For each of 11 crystals of three elements, we calculated the effective hole mass, heat capacity at 300 K and Debye temperature with PBEsol, using VASP.

<table>
<tr><th>crystal</th><th>structure</th><th>hole mass (mₑ)</th><th>isobaric heat capacity at 300 K (J/(K·mol of atoms))</th><th>elastic Debye temperature (K)</th></tr>
<tr><td>KAuSe</td><td>Cmcm</td><td>0.7</td><td>25.1</td><td>117.8</td></tr>
<tr><td>Al3InP4</td><td>R3m</td><td>0.3</td><td>21.2</td><td>438.1</td></tr>
<tr><td>GaIn2P3</td><td>P3m1</td><td>0.1</td><td>22.5</td><td>326.0</td></tr>
<tr><td>Cs4HF3</td><td>Pm-3m</td><td>0.5</td><td>24.3</td><td>166.7</td></tr>
<tr><td>AlInP2</td><td>P-4m2</td><td>0.2</td><td>21.7</td><td>375.1</td></tr>
<tr><td>CuBTe2</td><td>I-42d</td><td>0.2</td><td>22.0</td><td>315.1</td></tr>
<tr><td>ScCuS2</td><td>P3m1</td><td>0.4</td><td>22.9</td><td>404.4</td></tr>
<tr><td>Al3InAs4</td><td>Pm</td><td>0.2</td><td>22.6</td><td>326.8</td></tr>
<tr><td>Rb4BrCl3</td><td>Pm-3m</td><td>1.5</td><td>26.0</td><td>162.9</td></tr>
<tr><td>Ca3MgS4</td><td>Pm-3m</td><td>0.4</td><td>23.8</td><td>480.0</td></tr>
<tr><td>Rb4ICl3</td><td>Pm-3m</td><td>1.2</td><td>26.6</td><td>149.9</td></tr>
</table>

At the two ends of the Debye temperature range stand Ca3MgS4, at the top with 480.0 K, and KAuSe, at the bottom with 117.8 K. There is a general trend for the heat capacity at 300 K to fall as the Debye temperature rises, although it does not hold for every crystal. Compare Ca3MgS4 and CuBTe2. The Debye temperature of Ca3MgS4 (480.0 K) is higher than that of CuBTe2 (315.1 K), but the heat capacity at 300 K of Ca3MgS4 (23.8 J/(K·mol of atoms)) is higher than that of CuBTe2 (22.0 J/(K·mol of atoms)). If we split the table into crystals that contain aluminium and those that do not, the 3 in the first group have a mean Debye temperature of 380.0 K and the rest a mean of 265.4 K.